# Point defects in crystals that contain indium: calculated gap between filled and empty levels and maximum atomic spin moment

For 9 point defects in crystals that contain indium, the gap between filled and empty levels and maximum atomic spin moment given below were obtained from PBE0 calculations performed with VASP. The crystal structures had previously been relaxed with r2SCAN.

```json
[
  {"crystal": "InBO3", "crystal structure": "R-3c", "defect": "N-doped, cell of 40 atoms", "gap between filled and empty levels (eV)": 4.0, "max. spin moment of an atom (μB)": 0.600},
  {"crystal": "AlIn2N3", "crystal structure": "P3m1", "defect": "In vacancy (site 2 of 2), cell of 23 atoms", "gap between filled and empty levels (eV)": 2.0, "max. spin moment of an atom (μB)": 0.587},
  {"crystal": "GaInN2", "crystal structure": "I-42d", "defect": "Ga vacancy, cell of 31 atoms", "gap between filled and empty levels (eV)": 0.8, "max. spin moment of an atom (μB)": 0.503},
  {"crystal": "MgInBr3", "crystal structure": "Pnma", "defect": "4.17% Te", "gap between filled and empty levels (eV)": 1.4, "max. spin moment of an atom (μB)": 0.308},
  {"crystal": "Sc4InN5", "crystal structure": "R-3m", "defect": "Sc vacancy (site 2 of 2), cell of 29 atoms", "gap between filled and empty levels (eV)": 0.0, "max. spin moment of an atom (μB)": 0.263},
  {"crystal": "AlGa2In3P6", "crystal structure": "P3m1", "defect": "P vacancy (site 5 of 6), cell of 35 atoms", "gap between filled and empty levels (eV)": 0.0, "max. spin moment of an atom (μB)": 0.167},
  {"crystal": "In3SbAs2", "crystal structure": "I-4m2", "defect": "Sn-doped, cell of 30 atoms", "gap between filled and empty levels (eV)": 0.6, "max. spin moment of an atom (μB)": 0.125},
  {"crystal": "Ga5InN6", "crystal structure": "P3m1", "defect": "N vacancy (site 5 of 6), cell of 47 atoms", "gap between filled and empty levels (eV)": 0.2, "max. spin moment of an atom (μB)": 0.108},
  {"crystal": "AlGaIn3As5", "crystal structure": "R3m", "defect": "As vacancy (next to 1 Al and 3 In), cell of 29 atoms", "gap between filled and empty levels (eV)": 0.2, "max. spin moment of an atom (μB)": 0.094}
]
```

The data suggest that the gap between filled and empty levels is generally larger in crystals whose maximum atomic spin moment is larger. Not all crystals follow this pattern. The maximum atomic spin moment is larger for the Sc vacancy in Sc4InN5 (0.263 μB) than for Sn-doped In3SbAs2 (0.125 μB), whereas the gap between filled and empty levels of the Sc vacancy in Sc4InN5 (0.0 eV) is smaller than that of Sn-doped In3SbAs2 (0.6 eV). The P vacancy in AlGa2In3P6 and the N vacancy in Ga5InN6 likewise do not follow the tendency. With 0.167 μB, the maximum atomic spin moment of the P vacancy in AlGa2In3P6 is larger than the 0.108 μB of the N vacancy in Ga5InN6, but its gap between filled and empty levels (0.0 eV) is smaller than that of the N vacancy in Ga5InN6 (0.2 eV).